UPET was used to calculate the volume per atom and density of 9 crystals of space group P6/mmm with PET-OMAD-S, and the results were entered in the table. The mean atomic mass listed for each crystal followed from its formula and was not computed.

```
crystal   volume per atom (Å³)  mean atomic mass (u)  density (g/cm³)
KAu5                      20.7                 170.7             13.7
NaAu5                     19.9                 168.0             14.0
YSi2                      18.6                  48.4              4.3
KAs4BrO6                  18.3                  42.9              3.9
Ta                        18.0                 180.9             16.7
InH2Cl                    14.9                  38.1              4.2
CdAgC12                   14.4                  26.0              3.0
HfBe5                     10.1                  37.3              6.2
CuC6                       8.6                  19.4              3.8
```

The volume per atom ranged from 8.6 Å³ for CuC6 to 20.7 Å³ for KAu5. Crystals with a higher mean atomic mass tended to have a larger volume per atom as well. An exception was Ta: its mean atomic mass of 180.9 u was higher than the 168.0 u of NaAu5, yet its volume per atom, 18.0 Å³, was smaller than that of NaAu5, 19.9 Å³.